For 21 crystals of space group Pm-3m that contain carbon, we calculated the density and lattice parameter a with PBEsol as implemented in GPAW. Unlike the other columns, the mean atomic mass was not calculated but taken from the formula.

| crystal | mean atomic mass (u) | density (g/cm³) | a (Å) |
|---|---|---|---|
| Ca3CS | 33 | 2.392 | 4.850 |
| Y3AlC | 61 | 4.493 | 4.834 |
| ZrHf3C4 | 84 | 11.294 | 4.629 |
| Hf3VC4 | 79 | 11.410 | 4.520 |
| Sc3CdC | 52 | 4.698 | 4.509 |
| Sc3InC | 52 | 4.771 | 4.499 |
| ZrTa3C4 | 85 | 12.500 | 4.492 |
| Sc3AlC | 35 | 3.237 | 4.468 |
| Ta3NbC4 | 85 | 12.939 | 4.444 |
| TaNb3C4 | 63 | 9.610 | 4.443 |
| Sc3GaC | 43 | 4.125 | 4.434 |
| Nb3VC4 | 47 | 7.445 | 4.384 |
| Ta4C | 147 | 15.452 | 4.292 |
| Ti3VC4 | 30 | 5.233 | 4.254 |
| W3SnC | 136 | 15.465 | 4.184 |
| YRh3C | 82 | 9.642 | 4.132 |
| Ru3SnC | 87 | 10.876 | 4.046 |
| V4C | 43 | 5.868 | 3.938 |
| CdNi3C | 60 | 9.032 | 3.809 |
| ScCo3C | 47 | 7.247 | 3.770 |
| ZnNi3C | 51 | 8.146 | 3.725 |

In this table, the density and the lattice parameter a show no clear relation. The series Sc3AlC 4.468 Å, Sc3GaC 4.434 Å, Sc3InC 4.499 Å replaces one element by the next one down its group. The lattice parameter a does not follow this order in a single direction. Across the table, the lattice parameter a spans from 3.725 Å for ZnNi3C up to 4.850 Å for Ca3CS.